The table below lists 18 point defects in crystals that contain selenium together with their substitution energy and distance to the site's neighbours, all of which were calculated with PBE+D3(BJ) in VASP.

\begin{tabular}{lrrrr}
\hline
crystal & crystal structure & defect & substitution energy (eV) & mean distance to neighbours (Å) \\
\hline
Hf4TeSe6S & Pm & Cl-doped, cell of 24 atoms & -0.43 & 2.667 \\
GaIn3Se4 & P3m1 & P-doped, cell of 32 atoms & 1.68 & 2.505 \\
Hf3SeS5 & P3m1 & Sb-doped, cell of 36 atoms & 3.26 & 2.930 \\
Se & P3\_121 & As-doped, cell of 27 atoms & 0.23 & 2.475 \\
ReMo3Se3S5 & Pm & As-doped, cell of 24 atoms & 0.17 & 2.548 \\
WMoSeS3 & Pm & Br-doped, cell of 24 atoms & 1.06 & 2.629 \\
W3MoTe2Se6 & P3m1 & Sb-doped, cell of 48 atoms & 1.05 & 2.771 \\
GaIn3Se2S2 & P3m1 & As-doped, cell of 32 atoms & 1.82 & 2.616 \\
TiSnSe4 & P3m1 & Ga-doped, cell of 24 atoms & 2.49 & 2.625 \\
ZnSnSe2 & R3m & Bi-doped, cell of 28 atoms & 0.99 & 2.946 \\
MoSe2 & P6\_3/mmc & In-doped, cell of 24 atoms & 4.55 & 2.690 \\
Mo4Te3Se5 & P3m1 & As-doped, cell of 36 atoms & 1.24 & 2.529 \\
ZrHf2Se4S2 & Cm & As-doped, cell of 27 atoms & 2.08 & 2.666 \\
Ti2Se3S & P3m1 & Ta-doped, cell of 24 atoms & 0.65 & 2.574 \\
Al2SeS & P-6m2 & Pb-doped, cell of 32 atoms & 1.91 & 2.924 \\
Sn2TeSeS2 & P3m1 & Sb-doped, −0.75\% biaxial strain in the (0001) plane, cell of 24 atoms & 0.08 & 2.863 \\
Ga2TeSe & P-6m2 & Sb-doped, cell of 32 atoms & 1.17 & 2.620 \\
ZrSe2 & CdI2 type & Hf-doped, cell of 27 atoms & 0.02 & 2.668 \\
\hline
\end{tabular}

Comparing the distance to the site's neighbours with the substitution energy across the table, we find no consistent pattern connecting them. Cl-doped Hf4TeSe6S and As-doped ZrHf2Se4S2 have nearly the same distance to the site's neighbours, 2.667 Å and 2.666 Å, yet their substitution energy differs clearly, at -0.43 eV and 2.08 eV respectively. All defects are taken to be neutral, and the energies are given for atoms exchanged with the pure elements.